Minimum optical phonon frequency, maximum zone-centre phonon frequency without LO shift, mean nearest-neighbour distance and density for a set of crystals of three elements

This table gives the minimum optical phonon frequency, maximum zone-centre phonon frequency without LO shift, mean nearest-neighbour distance and density for 8 crystals of three elements. The values come from calculations with PBE, done in GPAW 26.7.0.

| crystal | structure | min. optical phonon at Γ (cm⁻¹) | max. phonon at Γ, no LO shift (cm⁻¹) | mean nearest-neighbour distance (Å) | density (g/cm³) |
|---|---|---|---|---|---|
| MgSiN2 | R3m | 200.12 | 1046.36 | 1.80 | 3.002 |
| GaAlN2 | P3m1 | 179.99 | 697.78 | 1.93 | 4.527 |
| CaCoO2 | P4/mmm | 185.21 | 600.40 | 2.06 | 4.612 |
| Sr2NF | R-3m | 103.57 | 414.90 | 2.64 | 4.469 |
| TiWSi2 | P-6m2 | 158.45 | 413.50 | 2.60 | 7.958 |
| In2TeS | Pmn2_1 | 32.27 | 291.59 | 2.64 | 5.245 |
| In2SbP | P-4m2 | 49.29 | 263.93 | 2.68 | 5.131 |
| HfWTe8 | P422 | 48.84 | 172.44 | 2.87 | 7.547 |

The table shows an inverse link. A higher density mostly comes with a lower maximum zone-centre phonon frequency without LO shift. TiWSi2 does not fit the pattern when set beside In2SbP. Its density is higher (7.958 g/cm³ against 5.131 g/cm³). Its maximum zone-centre phonon frequency without LO shift is higher (413.50 cm⁻¹ against 263.93 cm⁻¹). If only the 3 crystals that contain nitrogen are counted, the mean density is 3.999 g/cm³. The other crystals give a mean of 6.099 g/cm³.